# Overview of the basal-plane product of resistivity and mean free path, c-axis phonon-limited resistivity at 300 K and mean nearest-neighbour distance of crystals of four elements

For 20 crystals of four elements, I calculated the basal-plane product of resistivity and mean free path, c-axis phonon-limited resistivity at 300 K and mean nearest-neighbour distance with r2SCAN as implemented in the unnamed code. The results are collected in the following table. Note on the mean atomic mass: it follows from the formula and does not depend on the calculations.

```
crystal    structure  basal-plane product of resistivity and mean free path (×10⁻¹⁶ Ω m²)  c-axis phonon-limited resistivity at 300 K (μΩ cm)  mean atomic mass (u)  mean nearest-neighbour distance (Å)
TaWMoP3           R3                                                                13.72                                                11.0                  92.3                                2.472
Al3NiCuIr       P4mm                                                                14.84                                                14.8                  65.9                                2.529
Al3NiPtRu       P4mm                                                                10.11                                                15.0                  72.6                                2.544
HfTiCN        P4/mmm                                                                10.57                                                16.3                  63.1                                2.214
Ta2Nb2CN        P3m1                                                                12.16                                                16.4                  95.6                                2.179
Al3NiCuRu       P3m1                                                                 9.53                                                17.3                  50.7                                2.513
NiAuPdSn        P3m1                                                                11.73                                                19.3                 120.2                                2.520
HfTaCN          P3m1                                                                33.12                                                19.3                  96.4                                2.227
ZrHfCN          P3m1                                                                22.55                                                20.0                  73.9                                2.299
TaNb2MoC2       P3m1                                                                16.76                                                20.4                  81.1                                2.167
NiAuSnSb        P3m1                                                                10.32                                                20.8                 124.0                                2.640
TiTaCN           R3m                                                                 7.01                                                27.7                  63.7                                2.161
HfTaCN           R3m                                                                 7.70                                                35.7                  96.4                                2.228
SrMg2InGe       I4mm                                                                19.36                                                38.1                  64.7                                2.889
TaMo2CN2        P3m1                                                                11.91                                                42.1                  68.8                                2.182
NbVCO           P3m1                                                                14.79                                                54.6                  43.0                                2.120
TiVCN            R3m                                                                 8.07                                                55.0                  31.2                                2.083
TaNbCN           R3m                                                                 6.83                                                66.5                  75.0                                2.187
TaNb2CN2        P3m1                                                                10.88                                                95.9                  67.8                                2.225
BaAl2AuGe       I4mm                                                                17.41                                               107.0                  92.2                                2.758
```

The mean nearest-neighbour distance and the c-axis phonon-limited resistivity at 300 K do not appear to be related in any clear way here. BaAl2AuGe has the highest c-axis phonon-limited resistivity at 300 K in the table, at 107.0 μΩ cm, while the lowest c-axis phonon-limited resistivity at 300 K, 11.0 μΩ cm, belongs to TaWMoP3.